### Table of density and degree of spin polarisation near the Fermi level for crystals of space group Fm-3m

This table contains 13 crystals of space group Fm-3m together with their density and degree of spin polarisation near the Fermi level, each calculated with PBEsol as implemented in Quantum ESPRESSO.

| crystal | density (g/cm³) | degree of spin polarisation (%) |
|---|---|---|
| ZrFeF6 | 3.280 | 100.00 |
| K2LiMnF6 | 3.336 | 100.00 |
| Mg2FeF6 | 3.511 | 93.33 |
| Rb2KVF6 | 3.612 | 100.00 |
| Rb2CrF6 | 3.650 | 100.00 |
| K2MnCuF6 | 3.825 | 100.00 |
| Cs2CuF6 | 4.257 | 99.89 |
| Rb2MnAgF6 | 4.716 | 100.00 |
| Sr2CrFeSe6 | 5.497 | 18.20 |
| Ba2MgReO6 | 7.430 | 43.60 |
| Ba2TiReO6 | 7.954 | 11.38 |
| Ni3Pd | 10.063 | 67.01 |
| MnFePd6 | 10.945 | 16.00 |

The density ranges from 3.280 g/cm³ for ZrFeF6 to 10.945 g/cm³ for MnFePd6. For most pairs of crystals in the table, the one with the higher degree of spin polarisation near the Fermi level has the lower density. An exception is Rb2MnAgF6: its degree of spin polarisation near the Fermi level is higher than that of Mg2FeF6 (100.00 % against 93.33 %), yet its density is higher (4.716 g/cm³ against 3.511 g/cm³). The 8 crystals that contain fluorine have a mean density of 3.773 g/cm³, compared with 8.378 g/cm³ for the others. Synthesizability is not addressed by calculations of this type, and some of these crystals are hypothetical.